# Ionisation energy, electron affinity and band gap of films that contain oxygen, calculated values

This brief covers 8 films that contain oxygen. Their ionisation energy, electron affinity and band gap, as listed in the table, were calculated with PBE+D4 in CP2K. The crystal structures had been relaxed beforehand with PBE.

| crystal | crystal structure | film | ionisation energy (eV) | electron affinity (eV) | band gap (eV) |
|---|---|---|---|---|---|
| BaO(110) | rock salt | 11.9 Å | 2.68 | 1.068 | 1.6 |
| TeO3(11-20) | R-3c | 5.1 Å | 8.73 | 7.951 | 0.8 |
| BiSbO4(010) | Cmmm | 7.4 Å | 6.29 | 4.739 | 1.6 |
| LuInO3(100) | C2/m | 17.5 Å | 6.18 | 4.268 | 1.9 |
| ZnO(10-10) | wurtzite | 11.4 Å | 5.90 | 4.958 | 0.9 |
| NaAuO2(100) | C2/m | 6.0 Å | 5.72 | 4.637 | 1.1 |
| MgO(001) | rock salt | 12.8 Å | 5.18 | 1.462 | 3.7 |
| ZnCdO2(11-20) | P3m1 | 3.4 Å | 5.90 | 4.379 | 1.5 |

The ionisation energy ranges from 2.68 eV for BaO(110) to 8.73 eV for TeO3(11-20). Electron affinity and ionisation energy broadly go together in this set, with a larger electron affinity usually matched by a higher ionisation energy. The tendency does not hold for NaAuO2(100) and LuInO3(100). Although NaAuO2(100) has a larger electron affinity (4.637 eV, against 4.268 eV for LuInO3(100)), its ionisation energy of 5.72 eV is lower than the 6.18 eV of LuInO3(100).